Results for crystals of space group P3m1 that contain tin: longitudinal speed of sound, volume per atom and elastic constant C33

For 10 crystals of space group P3m1 that contain tin, the longitudinal speed of sound, volume per atom and elastic constant C33 were calculated with PET-OMat-S using UPET. The results are tabulated below.

| crystal | longitudinal speed of sound (km/s) | volume per atom (Å³) | C33 (GPa) |
|---|---|---|---|
| Ti2CoCuSn2 | 4.7 | 17.12 | 99 |
| VSnPbC | 3.7 | 21.36 | 123 |
| Ge2Sn3Pb | 3.1 | 33.61 | 65 |
| CoCuSnBi | 3.6 | 19.20 | 130 |
| SiSn2 | 4.1 | 30.82 | 92 |
| Si12Sn3C | 6.3 | 21.15 | 168 |
| In4Au3Sn2 | 2.6 | 25.25 | 66 |
| VGeSnC | 3.9 | 18.61 | 133 |
| CuAuSn2 | 3.3 | 21.60 | 128 |
| Ge4SnPb | 3.6 | 29.18 | 89 |

Where the volume per atom was larger, the elastic constant C33 was usually lower. An exception appeared between Si12Sn3C and Ti2CoCuSn2. The volume per atom was 21.15 Å³ for Si12Sn3C and 17.12 Å³ for Ti2CoCuSn2, but the elastic constant C33 was 168 GPa and 99 GPa, so the elastic constant C33 of Si12Sn3C was higher. Of all entries, Ge2Sn3Pb gave the largest volume per atom (33.61 Å³) and Ti2CoCuSn2 the smallest (17.12 Å³). With an almost equal volume per atom, at 21.36 Å³ and 21.15 Å³, VSnPbC and Si12Sn3C still differed in the elastic constant C33, at 123 GPa and 168 GPa. The 3 crystals that contain copper had a mean volume per atom of 19.31 Å³. The others had a mean of 25.71 Å³.